Crystals of three elements: longitudinal speed of sound, static permittivity and transverse speed of sound

This table covers 14 crystals of three elements. Listed are longitudinal speed of sound, static permittivity and transverse speed of sound, calculated at the PBE level with VASP.

\begin{tabular}{lrrr}
\hline
crystal & longitudinal speed of sound (km/s) & static relative permittivity & transverse speed of sound (km/s) \\
\hline
SiGeC6 (P-4m2) & 11.713 & 9 & 7.532 \\
NaAlO2 (R-3m) & 8.572 & 9 & 5.147 \\
LiScO2 (P-6m2) & 8.309 & 15 & 4.398 \\
Al3GaP4 (P-43m) & 7.293 & 11 & 4.194 \\
TaAlO4 (Cmmm) & 7.234 & 51 & 4.117 \\
Li6MoO6 (R-3) & 7.192 & 17 & 4.034 \\
Sr2Ta2O7 (Fd-3m) & 6.361 & 103 & 3.722 \\
YGaO3 (P6\_3/mmc) & 6.855 & 27 & 3.614 \\
ZnSiO3 (C2/m) & 7.167 & 15 & 3.551 \\
ZrCoP (half-Heusler) & 6.521 & 27 & 3.547 \\
Zn2SeS (P3m1) & 4.704 & 10 & 2.526 \\
Na4BrCl3 (Pm-3m) & 4.128 & 7 & 2.376 \\
Ba2SnO4 (Pbam) & 4.655 & 17 & 2.370 \\
Ag4Br3Cl (Pm-3m) & 2.895 & 21 & 1.171 \\
\hline
\end{tabular}

In this table, static permittivity and longitudinal speed of sound show no clear relation. The highest static permittivity in the table belongs to Sr2Ta2O7 at 103, the lowest to Na4BrCl3 at 7.